### Calculated change in volume per atom, maximum gap near the Fermi level and distance to the site's neighbours for point defects in crystals that contain gallium

The table lists change in volume per atom, maximum gap near the Fermi level and distance to the site's neighbours for 6 point defects in crystals that contain gallium. All values were calculated with r2SCAN in the unnamed code.

```
crystal    crystal structure                      defect  change in volume (%)  max. gap near the Fermi level (eV)  mean distance to neighbours (Å)
Al2Ga5Sb7               Imm2  Si-doped, cell of 28 atoms                   0.6                               0.494                            2.641
GaSb             zinc blende   W-doped, cell of 32 atoms                   0.3                               0.293                            2.634
GaN                 wurtzite                    5.56% Cl                   5.7                               1.900                            2.445
Al7GaP8                   Pm  As-doped, cell of 32 atoms                   0.7                               2.081                            2.437
AlGa2N3                 P3m1  Sn-doped, cell of 48 atoms                   2.0                               2.491                            2.080
Al3GaO6                   Cm  Cd-doped, cell of 40 atoms                   2.9                               4.079                            2.060
```

Sorting by change in volume per atom roughly sorts by maximum gap near the Fermi level too. The crystals with a larger change in volume per atom mostly show a larger maximum gap near the Fermi level. Not every pair fits. For GaN with 5.56% Cl, the change in volume per atom is 5.7 %, larger than the 2.0 % of Sn-doped AlGa2N3. Its maximum gap near the Fermi level of 1.900 eV is smaller than the 2.491 eV of Sn-doped AlGa2N3. For change in volume per atom, GaN with 5.56% Cl leads with 5.7 %. W-doped GaSb comes last with 0.3 %.